**Table of density, volume per atom and formation energy for crystals of space group P4/mmm**

For 16 crystals of space group P4/mmm, the density, volume per atom and formation energy below were calculated with PBE in GPAW.

| crystal | density (g/cm³) | volume per atom (Å³) | formation energy (eV/atom) |
|---|---|---|---|
| HgPt | 18.1 | 18.1 | 0.0083 |
| AgAu | 14.1 | 18.0 | -0.0657 |
| Fe2Pd9Pt | 11.7 | 14.9 | -0.0833 |
| NbRu6Mo | 11.4 | 14.5 | -0.0721 |
| HfPdGe2 | 10.5 | 17.1 | -0.4549 |
| Nb3Co12Mo | 9.4 | 11.9 | -0.1432 |
| Ti2SnPb3O9 | 8.4 | 13.0 | -1.9419 |
| SrSnPb2 | 8.3 | 31.1 | -0.3597 |
| NbVZn6 | 7.6 | 14.6 | -0.1005 |
| Ta2Al5Cu | 7.3 | 15.8 | -0.1988 |
| Ce2AlFeO6 | 6.9 | 11.0 | -2.6544 |
| TiNbN2 | 6.9 | 10.2 | -1.3493 |
| MgSnTeSe | 5.3 | 27.3 | -0.6053 |
| MnCrTl2Cl6 | 4.8 | 25.3 | -1.0405 |
| Sr2ScVO6 | 4.8 | 12.7 | -2.8449 |
| SrCaCu2S4 | 3.7 | 21.3 | -1.0341 |

Density and formation energy mostly rise together here. Compare HfPdGe2 and NbVZn6: the density is 10.5 g/cm³ against 7.6 g/cm³, the formation energy -0.4549 eV/atom against -0.1005 eV/atom, so HfPdGe2 combines a higher density with a formation energy that is lower. The formation energy ranges from -2.8449 eV/atom for Sr2ScVO6 to 0.0083 eV/atom for HgPt.